Using SIESTA 5.4.2 and PBE, I worked out the maximum atomic spin moment and surface energy of 10 films with (001) faces that contain iron. The results are gathered in the table.

```
crystal        crystal structure    film  max. spin moment of an atom (μB)  surface energy (J/m²)
TiFe2O5(001)                Cmcm  10.1 Å                               4.0                   0.84
Fe2NiO3(001)              I4/mmm   6.5 Å                               3.7                   0.57
Fe2NiPt3(001)               P2/m  13.2 Å                               3.2                   2.06
Fe(001)                      bcc  21.3 Å                               3.1                   2.66
Fe2CoRh(001)                Cmcm   4.1 Å                               3.1                   2.20
FeNi(001)                   P2/m  22.6 Å                               2.9                   2.26
FeCoNi(001)                 P2/m  18.4 Å                               2.9                   2.40
MnFe2Co2(001)               C2/m   4.5 Å                               2.9                   2.96
FeNi2(001)                I4/mmm  21.2 Å                               2.7                   2.37
FeB(001)                    Cmcm   8.8 Å                               2.0                   3.16
```

I see a general tendency for the surface energy to be lower when the maximum atomic spin moment is larger. It is a tendency, not a law. The tendency does not hold for Fe(001) compared with FeNi(001). Although the maximum atomic spin moment of Fe(001) is larger (3.1 μB against 2.9 μB), its surface energy, 2.66 J/m², is higher than the 2.26 J/m² of FeNi(001). A second exception involves MnFe2Co2(001) and FeNi2(001): MnFe2Co2(001) has the larger maximum atomic spin moment (2.9 μB against 2.7 μB), yet its surface energy of 2.96 J/m² is higher than the 2.37 J/m² of FeNi2(001). Of all the crystals in the table, TiFe2O5(001) has the largest maximum atomic spin moment, 4.0 μB. The smallest maximum atomic spin moment, 2.0 μB, belongs to FeB(001).